### Table of volume per atom and lattice parameter b for crystals of space group P-1 that contain molybdenum

The table lists the volume per atom and lattice parameter b of 9 crystals of space group P-1 that contain molybdenum, calculated with PBEsol in VASP 6.6.1.

| crystal | volume per atom (Å³) | b (Å) |
|---|---|---|
| LiGaMo2O8 | 12.79 | 7.19 |
| MgMoH2O5 | 11.70 | 5.78 |
| CrWMo2B16 | 8.16 | 5.77 |
| Ir2WMoO8 | 11.03 | 5.56 |
| Li4V2WMoO8 | 8.53 | 5.49 |
| WMoO6 | 13.47 | 5.31 |
| NbMo3 | 15.80 | 5.25 |
| WMo3 | 15.45 | 5.21 |
| HfPt8Mo | 15.34 | 4.84 |

Among these crystals, the lattice parameter b is largest for LiGaMo2O8, at 7.19 Å, and smallest for HfPt8Mo, at 4.84 Å. As a tendency, the lattice parameter b is smaller for the crystals with a larger volume per atom.

LiGaMo2O8 does not follow this tendency: its volume per atom is larger than that of Li4V2WMoO8 (12.79 Å³ compared with 8.53 Å³), yet its lattice parameter b is larger (7.19 Å compared with 5.49 Å). Another case is NbMo3, whose volume per atom (15.80 Å³) is larger than that of HfPt8Mo (15.34 Å³), while its lattice parameter b (5.25 Å) is larger than that of HfPt8Mo (4.84 Å). Crystals that contain oxygen, 5 in this table, reach a mean lattice parameter b of 5.87 Å. The remaining crystals have a mean of 5.27 Å.